Computed formation energy and volume per atom of selected crystals of space group I4/mcm

The calculations used PBE as implemented in VASP. They were carried out for 8 crystals of space group I4/mcm. The table gives the resulting formation energy and volume per atom. Mean atomic masses come from the formulas alone. No calculation was needed for them.

```
crystal    formation energy (eV/atom)  volume per atom (Å³)  mean atomic mass (u)
Nb4NiSi3                       -0.632                 15.18                  64.3
Ti5MnBi2                       -0.176                 18.90                  89.0
SrFe9Ge4                       -0.130                 14.09                  62.9
PtPb2                          -0.145                 24.55                 203.2
LaCo9P4                        -0.473                 12.08                  56.7
Cr5SiB2                        -0.387                 10.11                  38.7
SmFe9Hg4                        0.234                 16.35                 104.0
BaPr2MnS5                      -2.050                 24.09                  70.5
```

Crystals with a higher mean atomic mass mostly have a larger volume per atom as well. SmFe9Hg4 does not fit this pattern when set beside BaPr2MnS5. Its mean atomic mass is higher, 104.0 u against 70.5 u. Its volume per atom is smaller, 16.35 Å³ against 24.09 Å³.